We calculated the mean nearest-neighbour distance, formation energy and effective electron mass of 11 crystals that contain lead with LDA as implemented in SIESTA 5.4.2, and the values are collected in the table.

```
crystal     structure  mean nearest-neighbour distance (Å)  formation energy (eV/atom)  electron mass (mₑ)
Sr2SnPbO6        I4/m                               2.1648                      −2.412                 0.2
WPbO4            Pnna                               1.9169                      −2.329                 1.9
HgPbSeS          P3m1                               2.6361                      −0.273                 0.1
CdPbTe2           R3m                               2.8477                      −0.112                 0.4
CaZrTiPbO6        I-4                               2.0697                      −3.262                 1.0
MgPb3Se2S2         Cm                               2.7819                      −0.826                 0.2
Ba4SnPbO8        Cmmm                               2.2188                      −2.604                 0.4
Cd2SnPb2S5        R3m                               2.7807                      −0.649                 0.2
CdPbSe2            Cm                               2.8603                      −0.553                 0.2
ZnPb3Se2S2         Cm                               2.5741                      −0.446                 0.3
HfTi2Pb3O9       Cmmm                               2.0871                      −2.788                 0.7
```

- When the crystals were compared pairwise, the one with the higher formation energy usually also had the larger mean nearest-neighbour distance.
- An exception was ZnPb3Se2S2, whose formation energy of −0.446 eV/atom exceeded the −0.826 eV/atom of MgPb3Se2S2, while its mean nearest-neighbour distance of 2.5741 Å was smaller than the 2.7819 Å of MgPb3Se2S2.
- The mean nearest-neighbour distance was largest for CdPbSe2 (2.8603 Å) and smallest for WPbO4 (1.9169 Å).